The table below lists the work function and density of states near the Fermi level of 12 films with (0001) faces, all calculated with PBEsol in CP2K 2026.2. The geometries used here come from an earlier relaxation with r2SCAN.

```
crystal         crystal structure    film  work function (eV)  DOS within 0.2 eV of the Fermi level (states/eV per atom)
Pd2Pt7(0001)                P-31m  13.5 Å                 5.9                                                       2.13
Ni3Sn(0001)              P6_3/mmc   4.2 Å                 4.8                                                       1.64
ScCd3(0001)              P6_3/mmc   4.8 Å                 4.1                                                       1.23
TaGe2(0001)                P6_222   6.7 Å                 4.4                                                       0.90
BaMo3Te3(0001)             P6_3/m   6.8 Å                 3.3                                                       0.88
Pt4B(0001)                   R-3m  21.0 Å                 5.7                                                       0.75
NbSi2(0001)                P6_222   4.4 Å                 4.6                                                       0.54
Al4CoIr2(0001)               R-3m  13.3 Å                 4.6                                                       0.52
Cu3Sn(0001)              P6_3/mmc   4.2 Å                 4.5                                                       0.52
Cu3Ge(0001)              P6_3/mmc  12.5 Å                 4.9                                                       0.30
LiZn3(0001)              P6_3/mmc   8.6 Å                 4.3                                                       0.29
AgAu2(0001)             CdI2 type  14.1 Å                 5.2                                                       0.29
```

There is no clear trend linking the work function to the density of states near the Fermi level in this set.